Crystals of space group R3: calculated elastic constant C11, volume per atom and elastic constant C12

The table lists the elastic constant C11, volume per atom and elastic constant C12 of 11 crystals of space group R3, calculated with r2SCAN in the unnamed code.

| crystal | C11 (GPa) | volume per atom (Å³) | C12 (GPa) |
|---|---|---|---|
| Cd6Se5S | 74 | 28.25 | 45.10 |
| Mg6Se5S | 77 | 25.66 | 42.28 |
| Si13Sn | 184 | 21.01 | 49.23 |
| Sc2AlN3 | 265 | 12.40 | 171.84 |
| Sc2AlBiO6 | 302 | 11.90 | 149.76 |
| Sc3InO6 | 320 | 11.95 | 158.80 |
| Y2AlGaO6 | 360 | 10.56 | 179.71 |
| YAlGaInO6 | 360 | 10.66 | 166.74 |
| ScGa3O6 | 375 | 10.14 | 180.65 |
| Ru4Si3Ge | 375 | 13.34 | 142.32 |
| MgZnSi2O6 | 460 | 8.87 | 160.24 |

The largest volume per atom belongs to Cd6Se5S (28.25 Å³). The smallest belongs to MgZnSi2O6 (8.87 Å³). The elastic constant C11 and the volume per atom tend to run in opposite directions: a higher elastic constant C11 usually comes with a smaller volume per atom. Ru4Si3Ge does not follow this tendency: its elastic constant C11 is higher than that of Sc2AlBiO6 (375 GPa compared with 302 GPa), yet its volume per atom is larger (13.34 Å³ compared with 11.90 Å³). The 6 crystals that contain oxygen have a mean volume per atom of 10.68 Å³. For the others, the mean is 20.13 Å³.